We calculated the net spin moment per atom and volume per atom of 10 crystals that contain lanthanum with PBE+U, using VASP 6.6.1, and collected the results in the table below. Unlike the other columns, the mean atomic mass was derived from the formula rather than calculated.

| crystal | structure | net moment per atom (μB) | mean atomic mass (u) | volume per atom (Å³) |
|---|---|---|---|---|
| LaGdCu2Ge4 | Immm | 0.0 | 89 | 19.7 |
| La4MnAgO8 | Cmmm | 0.0 | 60 | 15.1 |
| La4VCuO8 | Cmmm | 0.2 | 57 | 14.1 |
| LaGdP10 | P2_1/m | 0.6 | 50 | 21.6 |
| Sr3LaVO6 | C2/c | 0.2 | 50 | 15.4 |
| La3ZrFe5O14 | P321 | 0.2 | 44 | 13.9 |
| Sr2La2V4O11 | P1 | 0.0 | 44 | 13.2 |
| La3Co5GeO14 | P1 | 0.2 | 44 | 13.3 |
| La3Cr5SiO14 | P3 | 0.7 | 40 | 13.3 |
| Li2La2Cr3O10 | Immm | 0.4 | 36 | 11.2 |

Of the crystals listed, LaGdP10 had the largest volume per atom (21.6 Å³) and Li2La2Cr3O10 the smallest (11.2 Å³). The volume per atom tended to rise with the mean atomic mass. The comparison of La4MnAgO8 with LaGdP10 ran counter to this: a mean atomic mass of 60 u against 50 u came with a volume per atom of 15.1 Å³ against 21.6 Å³, so the volume per atom of La4MnAgO8 was smaller.